Calculations with SevenNet-l3i5+D3(BJ) in SevenNet 0.13.0 supply the bulk modulus and density of the 17 crystals of four elements gathered in the following table. The mean atomic mass in the table is not a result of the calculations but follows from the formula.

```
crystal      structure  mean atomic mass (u)  bulk modulus (GPa)  density (g/cm³)
MgZnHgTe3       C222_1                 112.2               41.00            5.811
In7As3P3N         Imm2                  81.1               65.83            5.405
ZnCdGe2O6           R3                  41.9              184.36            6.782
Bi3SbBr4O4        I4mm                  94.4               37.36            7.666
Ba3SrCl4F4        I4mm                  59.8               43.79            4.385
YAl2InO6          Imm2                  35.4              190.74            5.779
BaLa2HfO6       P2_1/c                  69.0              108.08            6.969
Mg4ZnCdO6           Pm                  30.9              157.77            5.068
TaNbP2O10         P4mm                  35.4              119.26            4.817
Y2GaInN4         P-42m                  52.3              133.75            5.522
LaScAl2O6        P-3m1                  33.4              162.99            4.707
HgSbAsO6          P312                  54.8              115.01            7.155
Zr2BrN2Cl          R3m                  54.3               55.04            5.000
LiGaSeS     I2_12_12_1                  46.9               43.10            3.718
PtSnSe2S2           Pm                  89.3               44.35            6.982
GaIn3Se3S           Cm                  85.4               30.12            5.111
Ba3HfSn2O9       P-3m1                  64.8              152.99            7.438
```

Between GaIn3Se3S and YAl2InO6 lies the full spread in bulk modulus, from 30.12 GPa to 190.74 GPa. As a rule, the mean atomic mass tends to be lower where the bulk modulus is higher. An exception appears with BaLa2HfO6 and LiGaSeS. Although BaLa2HfO6 has the higher bulk modulus (108.08 GPa against 43.10 GPa), its mean atomic mass of 69.0 u is higher than the 46.9 u of LiGaSeS. In the comparison of In7As3P3N with Ba3SrCl4F4, the tendency is also broken. Here In7As3P3N shows the higher bulk modulus, 65.83 GPa as opposed to 43.79 GPa, but a mean atomic mass of 81.1 u that is higher than the 59.8 u of Ba3SrCl4F4. For the 9 crystals that contain oxygen, the bulk modulus averages 136.51 GPa, whereas the other crystals average 57.12 GPa.